The elastic constant C44 and minimum optical phonon frequency shown here for 11 crystals of space group P4/mmm that contain aluminium come from PET-MAD-S 1.6 calculations run in UPET.

\begin{tabular}{lrr}
\hline
crystal & C44 (GPa) & min. optical phonon at Γ (cm⁻¹) \\
\hline
Al2PN & 121.1 & -315 \\
Al2CuIr & 116.5 & 118 \\
TiAl & 113.5 & 294 \\
NbAl6W & 94.6 & 114 \\
TaAl & 93.7 & 221 \\
ZrAl & 88.5 & 257 \\
Ti3Al2W & 84.1 & 136 \\
AlSnS2F & 53.2 & -126 \\
SrMg2Al & 37.1 & 121 \\
Sc2AlGaSb4 & 10.4 & -41 \\
Cs2LiAlI6 & 7.0 & -178 \\
\hline
\end{tabular}

There is no clear link between elastic constant C44 and minimum optical phonon frequency among these crystals. Of all entries, Al2PN has the highest elastic constant C44, at 121.1 GPa, and Cs2LiAlI6 the lowest, at 7.0 GPa. For the phonon frequencies tabulated here, a negative sign marks an imaginary mode, and an imaginary mode shows that the structure is not stable in its present form.